The values in this table were calculated, not taken from elsewhere: distance to the site's neighbours, substitution energy and change in volume per atom for 8 point defects in crystals that contain titanium, from PET-OMat-S runs in UPET.

| crystal | crystal structure | defect | mean distance to neighbours (Å) | substitution energy (eV) | change in volume (%) |
|---|---|---|---|---|---|
| TiTaNbAl9 | Fmm2 | Cd-doped, cell of 36 atoms | 2.88 | 1.2 | 1.199 |
| SrTiO3 | cubic perovskite | Rb-doped, cell of 40 atoms | 2.87 | 4.3 | 0.541 |
| TiSi | Cmmm | Zr-doped, +1.2% biaxial strain in the (100) plane, cell of 32 atoms | 2.83 | 0.2 | 1.187 |
| TiAl2 | I4_1/amd | V-doped, cell of 24 atoms | 2.81 | 0.7 | -1.034 |
| TiPt6Si2 | P-6 | As-doped, cell of 27 atoms | 2.70 | 1.3 | 1.162 |
| TiPt3Si4 | Pm | Ga-doped, cell of 32 atoms | 2.68 | 0.1 | 0.631 |
| TiAlCo2 | Heusler | Ga-doped, cell of 32 atoms | 2.53 | 0.4 | 0.039 |
| TiO2 | Fd-3m | Ge-doped, cell of 24 atoms | 1.75 | 4.2 | -1.714 |

There was a general tendency for a larger distance to the site's neighbours to go with a larger change in volume per atom. Rb-doped SrTiO3 and As-doped TiPt6Si2 did not fit this. The distance to the site's neighbours of Rb-doped SrTiO3 was larger (2.87 Å against 2.70 Å), but its change in volume per atom was smaller, 0.541 % against 1.162 %. Defect energies were computed for neutral defects, with atoms exchanged with the pure elements.